## Net spin moment per atom and mean nearest-neighbour distance for a set of films with (311) faces

This entry collects calculated values of the net spin moment per atom and mean nearest-neighbour distance for 6 films with (311) faces. All calculations were carried out in the unnamed code at the r2SCAN level.

| crystal | crystal structure | film | net moment per atom (μB) | mean nearest-neighbour distance (Å) |
|---|---|---|---|---|
| Fe3Pt(311) | Cu3Au type | 4.4 Å | 2.437 | 2.490 |
| GaFe3(311) | Cu3Au type | 5.4 Å | 1.996 | 2.477 |
| Co3Rh(311) | Cu3Au type | 5.4 Å | 1.769 | 2.431 |
| FeNi3(311) | Cu3Au type | 6.3 Å | 1.337 | 2.381 |
| MnNi3(311) | Cu3Au type | 4.2 Å | 1.559 | 2.338 |
| MoO2(311) | fluorite | 8.9 Å | 0.667 | 1.997 |

The net spin moment per atom and the mean nearest-neighbour distance tend to increase together: where the net spin moment per atom is larger, the mean nearest-neighbour distance is mostly larger too. One departure from this pattern concerns MnNi3(311) and FeNi3(311). The net spin moment per atom of MnNi3(311) is larger (1.559 μB against 1.337 μB), while its mean nearest-neighbour distance is smaller (2.338 Å against 2.381 Å). At the upper end of the mean nearest-neighbour distance values stands Fe3Pt(311), with 2.490 Å. At the lower end stands MoO2(311), with 1.997 Å.